Below are 12 crystals that contain aluminium. We calculated their density and mean nearest-neighbour distance with PET-OMAD-S, using UPET. Note the difference: the mean atomic mass is not computed. It is fixed by the formula.

| crystal | structure | density (g/cm³) | mean atomic mass (u) | mean nearest-neighbour distance (Å) |
|---|---|---|---|---|
| Al3Ni | R-3m | 4.096 | 34.91 | 2.5371 |
| ScAlN2 | Pmn2_1 | 3.582 | 24.99 | 1.9666 |
| Zr4AlCdC2 | P-6m2 | 6.311 | 66.04 | 2.4801 |
| Al3Ga2P4N | Cm | 3.327 | 35.83 | 2.1858 |
| Al2In3N5 | Cm | 5.857 | 46.85 | 1.9701 |
| AlGa2As3 | Imm2 | 4.748 | 65.20 | 2.4538 |
| AlGaIn2O6 | P-6m2 | 6.227 | 42.23 | 1.9653 |
| Y2ScAl2In3N8 | Cmm2 | 6.377 | 45.83 | 2.1952 |
| LiAlSi | P4/nmm | 1.975 | 20.67 | 2.5755 |
| Al2Te3 | R3 | 4.698 | 87.35 | 2.5827 |
| Al6PtIr2 | Pmmm | 8.038 | 82.38 | 2.5425 |
| AlGa3P4 | I-42m | 3.700 | 45.01 | 2.3569 |

As a rule, a higher mean atomic mass comes with a higher density. There may be exceptions. Compare Al2Te3 (mean atomic mass 87.35 u, density 4.698 g/cm³) with Y2ScAl2In3N8 (mean atomic mass 45.83 u, density 6.377 g/cm³). Al2Te3 has the higher mean atomic mass, yet the lower density. Density is the mean atomic mass over the volume per atom. For Al2Te3 the volume per atom is 30.88 Å³. For Y2ScAl2In3N8 it is 11.93 Å³. The extra room makes Al2Te3 less dense, although its atoms are heavier. For Y2ScAl2In3N8 and AlGa3P4, the mean atomic mass is close: 45.83 u versus 45.01 u. The density is not close: 6.377 g/cm³ versus 3.700 g/cm³.